Set: 10 crystals of space group P3m1 that contain selenium. Quantities: effective hole mass and effective electron mass. Source: LDA calculations in GPAW 26.7.0. The crystal structures were relaxed beforehand with r2SCAN. Mean atomic mass comes from the formula, not from the calculations.

| crystal | hole mass (mₑ) | electron mass (mₑ) | mean atomic mass (u) |
|---|---|---|---|
| ZnPbSeS | 0.6 | 0.643 | 95.9 |
| ZnPb3Se2S2 | 0.6 | 0.481 | 113.6 |
| Be3Cd3SeS5 | 0.5 | 0.210 | 50.3 |
| Mg3Zn3SeS5 | 0.4 | 0.186 | 42.4 |
| MgZnSeS | 0.4 | 0.164 | 50.2 |
| Mg5Hg3SeS7 | 0.3 | 0.132 | 64.2 |
| Zn2SeS | 0.3 | 0.120 | 60.4 |
| Mg2Cd4Se3S3 | 0.4 | 0.115 | 69.3 |
| ZnCdSeS | 0.3 | 0.083 | 72.2 |
| Zn2TeSe | 0.2 | 0.068 | 84.3 |

In most cases, where the effective hole mass is larger, the effective electron mass is larger. The trend fails for Mg2Cd4Se3S3 against Mg5Hg3SeS7. Effective hole mass: 0.4 mₑ and 0.3 mₑ. Effective electron mass: 0.115 mₑ and 0.132 mₑ. The effective electron mass of Mg2Cd4Se3S3 is smaller despite the larger effective hole mass. Of all entries, ZnPbSeS shows the largest effective electron mass, 0.643 mₑ. At the other end is Zn2TeSe, with 0.068 mₑ.